Properties of point defects in crystals that contain selenium: defect formation energy and maximum gap near the Fermi level

Listed here are defect formation energy and maximum gap near the Fermi level for 9 point defects in crystals that contain selenium. The values were obtained from calculations with optB88-vdW in CP2K 2026.2.

```
crystal      crystal structure                                                                                defect  defect formation energy (eV)  max. gap near the Fermi level (eV)
Sb4Te2Se3S                  Cm                                      S-on-Se antisite (site 1 of 3), cell of 30 atoms                        -0.110                                 0.4
GeSnSe2                 Pmc2_1                                                          Ge vacancy, cell of 31 atoms                         1.798                                 0.7
GeSb2Te2Se2                R3m                                           Sb vacancy (next to 6 Se), cell of 27 atoms                         1.396                                 0.3
Pb4TeSe3                  Cmmm                                            Se vacancy (site 2 of 2), cell of 31 atoms                         2.436                                 0.2
Zn2SeS                     R3m                                      Se-on-S antisite (site 2 of 2), cell of 32 atoms                         0.541                                 1.2
Pb3Se2S                   Immm                                                      S interstitial, cell of 31 atoms                         0.840                                 0.5
Sb2TeSe2                   R3m                                           Sb vacancy (next to 6 Se), cell of 34 atoms                         2.093                                 0.5
WMoSe4                   P-6m2  Se vacancy (next to 3 W), −1.6% biaxial strain in the (0001) plane, cell of 23 atoms                         2.458                                 0.7
BaSe3                  P-42_1m                                            Se vacancy (6-fold site), cell of 31 atoms                         0.938                                 0.7
```

Across the table, the maximum gap near the Fermi level shows no clear dependence on the defect formation energy.